The table below holds 8 crystals of space group P4/mmm. Its columns give the density of states near the Fermi level, maximum atomic spin moment and elastic constant C13. The values come from calculations with LDA in the unnamed plane-wave code.

```
crystal,DOS within 0.2 eV of the Fermi level (states/eV per atom),max. spin moment of an atom (μB),C13 (GPa)
Mn4FeCo3,1.1,2.548,216
Mn4Co3Pt,1.0,3.100,214
FeNiPt2,1.0,2.989,212
Mn4Co3Ni,1.1,2.940,174
Mn6ZnGeC2,0.8,1.363,117
Sc2GaCo,0.7,0.000,94
Sc2AlCo,0.7,0.000,89
MnZnS2,0.4,3.510,49
```

The highest elastic constant C13 in the table is that of Mn4FeCo3. The lowest is that of MnZnS2. A higher elastic constant C13 usually means a higher density of states near the Fermi level in this table. The link is a tendency, not an exact one. An exception appears with Mn4Co3Pt and Mn4Co3Ni. Of the two, Mn4Co3Pt has the higher elastic constant C13: 214 GPa versus 174 GPa. Its density of states near the Fermi level, however, is lower: 1.0 states/eV per atom versus 1.1 states/eV per atom.